Calculations with UPET 0.3.1 at the PET-OMAD-S level have now been completed for 11 point defects in crystals that contain tin, and the table gives their change in volume per atom, distance to the site's neighbours and substitution energy.

| crystal | crystal structure | defect | change in volume (%) | mean distance to neighbours (Å) | substitution energy (eV) |
|---|---|---|---|---|---|
| Si3GeSnC3 | P3m1 | Sb-doped, cell of 32 atoms | 2.88 | 2.2174 | 2.045 |
| SnO2 | P4_2/mnm | In-doped, cell of 24 atoms | 1.36 | 2.1379 | 1.952 |
| Si7SnC8 | F-43m | Al-doped, cell of 32 atoms | 0.86 | 2.0150 | 1.094 |
| Cu2ZnSnS4 | I-4 | Au-doped, cell of 32 atoms | 0.75 | 2.4284 | 1.851 |
| ZnCdSn2O6 | R3 | In-doped, cell of 40 atoms | 0.40 | 2.1801 | 1.356 |
| LiScSn | half-Heusler | Zn-doped, cell of 24 atoms | 0.10 | 2.7329 | -0.275 |
| CdCu2SnS4 | I-42m | P-doped, cell of 32 atoms | 0.00 | 2.3434 | 1.032 |
| Si4Ge2SnC3 | R3m | Ga-doped, cell of 30 atoms | -0.08 | 1.9818 | 0.250 |
| Ge11Sn | P3m1 | P-doped, cell of 48 atoms | -0.15 | 2.4455 | 0.413 |
| Ba5Ga5Sn | P-6m2 | As-doped, cell of 44 atoms | -1.31 | 3.3434 | -0.650 |
| Si4Ge3Sn | R3m | Ga-doped, cell of 32 atoms | -1.56 | 2.3791 | -0.294 |

Among these crystals, Sb-doped Si3GeSnC3 has the highest substitution energy (2.045 eV) and As-doped Ba5Ga5Sn the lowest (-0.650 eV). In general, the change in volume per atom is larger where the substitution energy is higher, with some exceptions. The trend does not hold for P-doped Ge11Sn and Zn-doped LiScSn. Although P-doped Ge11Sn has the higher substitution energy (0.413 eV against -0.275 eV), its change in volume per atom is smaller: -0.15 % against 0.10 %.

Defect energies are given for neutral defects, with atoms exchanged with the pure elements.